# Results for crystals of space group P6/mmm: formation energy and shear modulus

Calculations with PET-OMAD-S in UPET 0.3.1 gave the formation energy and shear modulus of 19 crystals of space group P6/mmm. These values are collected in the table.

```
crystal   formation energy (eV/atom)  shear modulus (GPa)
ZrBe5                        −0.2494                   98
KYAu10                       −0.2527                   32
Zr5Hf                        −0.0181                   37
LaZn3Si2                     −0.2092                   27
HfNbB4                       −0.9278                  197
SrLaGe4                      −0.5843                   12
NbMoB4                       −0.5485                  176
KYAg10                       −0.0206                   30
YSi2                         −0.6210                   20
ZrHfBe10                     −0.2392                  101
BaLaAl4                      −0.2683                   25
LuH2Cl                       −0.9634                   26
CdCu5                         0.0938                   47
TaSi2                        −0.0588                   45
SrZn2Cu3                     −0.1322                   34
KYCu10                        0.0445                   42
ScNbB4                       −0.9184                  203
SrGa2                        −0.5128                   27
RbIn3Se2                     −0.3300                    5
```

Sorting by the shear modulus does not sort the formation energy in any clear way. CdCu5 has the highest formation energy in the table, at 0.0938 eV/atom. LuH2Cl has the lowest, at −0.9634 eV/atom.